Below are 8 point defects in crystals that contain silicon. For each one, VASP calculations at the PBE level give the maximum shift of a host atom and gap between filled and empty levels shown.

| crystal | crystal structure | defect | max. shift of a host atom (Å) | gap between filled and empty levels (eV) |
|---|---|---|---|---|
| Mg2SiGeO6 | R3 | Si-on-Ge antisite, cell of 40 atoms | 0.11 | 4.483 |
| Si2GeN4 | P2_1/m | Si-on-Ge antisite, cell of 28 atoms | 0.09 | 3.541 |
| Si3GeO8 | Immm | Ge-on-Si antisite (site 2 of 2), cell of 36 atoms | 0.09 | 3.439 |
| Si3Sn2C5 | Cm | Si-on-Sn antisite (site 1 of 2), cell of 30 atoms | 0.23 | 1.214 |
| SiC | P3m1 | Si vacancy (site 5 of 5), cell of 39 atoms | 0.31 | 0.443 |
| Si3N4 | P6_3/m | N-on-Si antisite, cell of 28 atoms | 0.23 | 0.000 |
| OsSi | P2_13 | Os-on-Si antisite, cell of 32 atoms | 0.35 | 0.000 |
| SiGe | R3m | Ge interstitial, cell of 33 atoms | 0.12 | 0.000 |

You can see a tendency for the maximum shift of a host atom to be smaller where the gap between filled and empty levels is larger. The Si vacancy in SiC does not fit this tendency: its gap between filled and empty levels is larger than that of the Ge interstitial in SiGe (0.443 eV against 0.000 eV), yet its maximum shift of a host atom is larger, 0.31 Å against 0.12 Å.